Bulk modulus, formation energy and shear modulus calculated for crystals of space group C2/m

The following table gives bulk modulus, formation energy and shear modulus for 6 crystals of space group C2/m. The values were obtained with PET-OMat-S, as implemented in UPET 0.3.1.

```
crystal    bulk modulus (GPa)  formation energy (eV/atom)  shear modulus (GPa)
Au2As2P                 64.48                       −0.01                21.51
Ni2Ag3                 116.91                        0.18                36.63
Mn3Ga2Fe3              141.84                       −0.07                61.50
FeNi4Pd2               182.70                        0.01                76.50
Nb3Al8                 125.68                       −0.36                86.93
Ta4WMo3N8              342.72                       −0.74               208.09
```

As a tendency, the bulk modulus is higher for the crystals with a higher shear modulus. The tendency fails for Nb3Al8 and Mn3Ga2Fe3. Although Nb3Al8 has the higher shear modulus, 86.93 GPa against 61.50 GPa, its bulk modulus of 125.68 GPa is lower than the 141.84 GPa of Mn3Ga2Fe3. Among these crystals, the bulk modulus is highest for Ta4WMo3N8, at 342.72 GPa, and lowest for Au2As2P, at 64.48 GPa.